Fermi velocity and density of states near the Fermi level across crystals of two elements

The table below collects the Fermi velocity and density of states near the Fermi level for 8 crystals of two elements, computed with PW91 in Elk. These calculations start from structures relaxed earlier with another method, namely PBEsol. The mean atomic mass column isn't a calculated result, since it simply follows from the formula.

<table>
<tr><th>crystal</th><th>structure</th><th>mean atomic mass (u)</th><th>mean Fermi velocity (×10⁵ m/s)</th><th>DOS within 0.2 eV of the Fermi level (states/eV per atom)</th></tr>
<tr><td>Cu3Pt</td><td>Cu3Au type</td><td>96.43</td><td>6.05</td><td>0.4</td></tr>
<tr><td>IrMo</td><td>Pmma</td><td>144.09</td><td>5.77</td><td>0.7</td></tr>
<tr><td>GaSb</td><td>I-4m2</td><td>95.74</td><td>12.06</td><td>0.4</td></tr>
<tr><td>BP</td><td>NiAs type</td><td>20.89</td><td>10.42</td><td>0.3</td></tr>
<tr><td>NbAl</td><td>WC type</td><td>59.94</td><td>4.78</td><td>0.7</td></tr>
<tr><td>MoB</td><td>Cmcm</td><td>53.38</td><td>5.84</td><td>0.4</td></tr>
<tr><td>NbB</td><td>Cmcm</td><td>51.86</td><td>5.95</td><td>0.2</td></tr>
<tr><td>VAl</td><td>WC type</td><td>38.96</td><td>3.54</td><td>0.7</td></tr>
</table>

On the whole, Fermi velocity and density of states near the Fermi level pull in opposite directions, in the sense that crystals whose Fermi velocity is higher mostly have a lower density of states near the Fermi level. One exception is GaSb against NbB: GaSb has the higher Fermi velocity (12.06 ×10⁵ m/s against 5.95 ×10⁵ m/s), yet its density of states near the Fermi level is higher, 0.4 states/eV per atom against 0.2 states/eV per atom.